### Calculated effective electron mass and band gap of crystals that contain strontium

The table below lists the effective electron mass and band gap of 10 crystals that contain strontium, all calculated with PBEsol in SIESTA. The crystal structures had already been relaxed with r2SCAN before these calculations were made.

```
crystal	electron mass (mₑ)	band gap (eV)
SrCO3 (R-3c)	0.7	4.65
Sr2HfSiO6 (Fm-3m)	0.7	4.17
SrCaHf2O6 (I-42m)	0.8	4.11
SrHfO3 (P4/mbm)	0.5	3.59
Sr3Hf2O7 (I4/mmm)	0.5	3.58
SrCaHf2O6 (P4mm)	0.6	3.54
BaSrHf2O6 (Cmmm)	0.5	3.51
Sr2ZrHfO6 (P4/mmm)	0.5	3.32
BaSrZr2O6 (P4/mmm)	0.5	3.10
Sr2HgB2O6 (R-3m)	0.4	1.56
```

A larger effective electron mass tends to go with a larger band gap in this table. The comparison of SrCaHf2O6 (P4mm) with SrHfO3 goes against the trend. With 0.6 mₑ to 0.5 mₑ, SrCaHf2O6 (P4mm) has the larger effective electron mass, but with 3.54 eV to 3.59 eV, its band gap is the smaller of the two. No crystal in the table has a band gap above that of SrCO3, which comes to 4.65 eV, and none falls below that of Sr2HgB2O6, at 1.56 eV.